A table of minimum direct gap and electron affinity for films that contain sulfur

The following table gives calculated values for the minimum direct gap and electron affinity of 13 films that contain sulfur. The calculations were carried out in GPAW with PBE. The geometry of each crystal was fixed in advance by a relaxation with PBEsol.

| crystal | crystal structure | film | minimum direct gap (eV) | electron affinity (eV) |
|---|---|---|---|---|
| CaSO4(110) | F-43m | 9.0 Å | 4.0 | 2.58 |
| ZnS(11-20) | wurtzite | 5.7 Å | 2.9 | 3.36 |
| CaMgS2(11-20) | R-3m | 7.7 Å | 2.3 | 2.51 |
| Zn2TeS(11-20) | P3m1 | 6.1 Å | 2.3 | 3.37 |
| ScCuS2(11-20) | P3m1 | 3.7 Å | 1.7 | 3.69 |
| K2HfSb2S6(10-10) | P-3 | 11.7 Å | 1.5 | 2.40 |
| Zn3Te2S(10-10) | – | 11 Å, S at the surface | 1.4 | 3.95 |
| Rb2S3(100) | Cmc2_1 | 11.0 Å | 1.4 | 3.06 |
| Pb2SeS(100) | P4/nmm | 8.6 Å | 1.2 | 3.47 |
| GeSnSeS(110) | Pmc2_1 | 8.8 Å | 1.1 | 3.83 |
| In2CuPS2(100) | I-4m2 | 4.0 Å | 0.8 | 4.16 |
| Hg3SeS2(100) | I-4m2 | 6.3 Å | 0.8 | 4.55 |
| PtSnS4(110) | Imma | 5.1 Å | 0.4 | 5.22 |

There is a general tendency for the minimum direct gap to be smaller where the electron affinity is larger. Not every crystal fits this picture. For ZnS(11-20) the electron affinity is 3.36 eV, which is larger than the 2.40 eV of K2HfSb2S6(10-10), but for K2HfSb2S6(10-10) the minimum direct gap is 1.5 eV, and that of ZnS(11-20), 2.9 eV, is larger. The same kind of deviation appears for ScCuS2(11-20) and Rb2S3(100). The electron affinity is larger for ScCuS2(11-20) (3.69 eV) than for Rb2S3(100) (3.06 eV), and yet ScCuS2(11-20) has the larger minimum direct gap, 1.7 eV compared with 1.4 eV. The electron affinity ranges from 2.40 eV for K2HfSb2S6(10-10) to 5.22 eV for PtSnS4(110).